# Calculated electron affinity, ionisation energy and band gap for films that contain bismuth

Listed below are 10 films that contain bismuth together with their electron affinity, ionisation energy and band gap. All values were obtained from HSE06 calculations performed in VASP. All calculations start from structures previously relaxed with PBEsol.

```json
[
  {"crystal": "Cd2BiAs(010)", "crystal structure": "–", "film": "8 Å, Bi at the surface", "electron affinity (eV)": 3.60, "ionisation energy (eV)": 4.32, "band gap (eV)": 0.71},
  {"crystal": "Al2BiAs(11-20)", "crystal structure": "P3m1", "film": "4.2 Å", "electron affinity (eV)": 3.39, "ionisation energy (eV)": 5.55, "band gap (eV)": 2.17},
  {"crystal": "BiSb(11-20)", "crystal structure": "R3m", "film": "8.9 Å", "electron affinity (eV)": 4.20, "ionisation energy (eV)": 4.54, "band gap (eV)": 0.34},
  {"crystal": "Na3Bi(0001)", "crystal structure": "P6_3/mmc", "film": "9.6 Å", "electron affinity (eV)": 2.54, "ionisation energy (eV)": 3.07, "band gap (eV)": 0.53},
  {"crystal": "Na6BiSb(11-20)", "crystal structure": "P-6m2", "film": "13.4 Å", "electron affinity (eV)": 3.31, "ionisation energy (eV)": 3.77, "band gap (eV)": 0.47},
  {"crystal": "BiP(11-20)", "crystal structure": "R3m", "film": "12.2 Å", "electron affinity (eV)": 4.32, "ionisation energy (eV)": 4.80, "band gap (eV)": 0.48},
  {"crystal": "Mg5Si5Bi2As8(11-20)", "crystal structure": "–", "film": "10 Å, Bi at the surface", "electron affinity (eV)": 4.04, "ionisation energy (eV)": 4.77, "band gap (eV)": 0.73},
  {"crystal": "AgBiO2(010)", "crystal structure": "C2/m", "film": "3.5 Å", "electron affinity (eV)": 2.55, "ionisation energy (eV)": 5.60, "band gap (eV)": 3.06},
  {"crystal": "KMg3In2Bi3(100)", "crystal structure": "–", "film": "7 Å, In at the surface", "electron affinity (eV)": 4.22, "ionisation energy (eV)": 4.72, "band gap (eV)": 0.50},
  {"crystal": "In4BiSbP2(11-20)", "crystal structure": "–", "film": "9 Å, Bi at the surface", "electron affinity (eV)": 3.46, "ionisation energy (eV)": 4.93, "band gap (eV)": 1.47}
]
```

Values of the ionisation energy lie between 3.07 eV, for Na3Bi(0001), and 5.60 eV, for AgBiO2(010). Across the table, the ionisation energy mostly rises with the band gap, though not in every case. One case that departs from this is Cd2BiAs(010), whose band gap of 0.71 eV exceeds the 0.48 eV of BiP(11-20), while its ionisation energy of 4.32 eV is lower than the 4.80 eV of BiP(11-20).